For 10 films that contain boron, surface energy, electron affinity and minimum direct gap were computed with LDA, using GPAW, and are collected below.

| crystal | crystal structure | film | surface energy (J/m²) | electron affinity (eV) | minimum direct gap (eV) |
|---|---|---|---|---|---|
| GaCu2BSe4(100) | I-4 | 10.7 Å | 1.06 | 5.27 | 0.41 |
| B3SbAs2(100) | Imm2 | 6.9 Å | 1.63 | 4.99 | 0.55 |
| B6AsP2N3(10-10) | P31m | 8.7 Å | 0.03 | 4.21 | 0.60 |
| AlBAs2(11-20) | R3m | 9.1 Å | 0.76 | 4.75 | 0.80 |
| B2PN(11-20) | R3m | 5.8 Å | 0.35 | 4.47 | 1.06 |
| InBAs2(11-20) | R3m | 3.8 Å | 0.33 | 4.38 | 1.14 |
| LiBSe2(11-20) | P3m1 | 8.8 Å | -0.23 | 3.36 | 1.26 |
| GaBSbAs(11-20) | R3m | 3.8 Å | 0.75 | 4.29 | 1.26 |
| BP(11-20) | wurtzite | 9.5 Å | 2.01 | 4.58 | 1.68 |
| B3PN2(100) | Imm2 | 8.3 Å | 1.34 | 4.64 | 1.76 |

Sorting by surface energy roughly sorts by electron affinity as well, with a higher surface energy usually meaning a larger electron affinity. An exception is BP(11-20) against GaCu2BSe4(100). Its surface energy is higher (2.01 J/m² against 1.06 J/m²), yet its electron affinity is smaller (4.58 eV against 5.27 eV). Looking down the electron affinity column, the values run from 3.36 eV for LiBSe2(11-20) to 5.27 eV for GaCu2BSe4(100).